The following table gives calculated values of band gaps for 13 crystals that contain arsenic. The calculations were carried out in GPAW 26.7.0 at the RPBE level. As a preliminary step, the crystal structures had been relaxed with PBEsol, and these structures were then used unchanged. The mean atomic mass is included for comparison. It follows from the formula and is not an outcome of the calculations.

| crystal | structure | band gap (eV) | mean atomic mass (u) |
|---|---|---|---|
| GaIn4AsP4 | Cm | 0.609 | 72.78 |
| CrAs2O6 | P-31m | 0.000 | 33.09 |
| GaIn4Sb3As2 | Cm | 0.000 | 104.41 |
| Ga3AlAs4 | Pm | 0.819 | 66.98 |
| LiInAsCl | R3m | 1.129 | 58.03 |
| In4SbAs2P | Pm | 0.000 | 95.23 |
| Ga2In4Sb2AsP3 | Cm | 0.000 | 84.17 |
| ZnSn5BiAsP2 | Amm2 | 0.000 | 100.48 |
| In4SbAs3 | Cm | 0.000 | 100.73 |
| Al3InSb2As2 | Pm | 0.748 | 73.64 |
| Al3AsP2 | C222 | 1.417 | 36.30 |
| Al3BiAs2 | I-4m2 | 0.729 | 73.30 |
| GaAlAs2 | P-4m2 | 1.211 | 61.64 |

For the 5 crystals that contain aluminium, the mean band gap is 0.985 eV, and for all other crystals in the table it is 0.217 eV. As a rule, though not without exceptions, the crystals with a larger band gap are those with a lower mean atomic mass. Not all crystals follow the trend, as Al3InSb2As2 and CrAs2O6 show. The band gap is larger for Al3InSb2As2 (0.748 eV versus 0.000 eV), but the mean atomic mass of Al3InSb2As2, 73.64 u, is higher than that of CrAs2O6, 33.09 u. Whether every one of these crystals can be made is not something these calculations reveal, and some of them exist only on paper.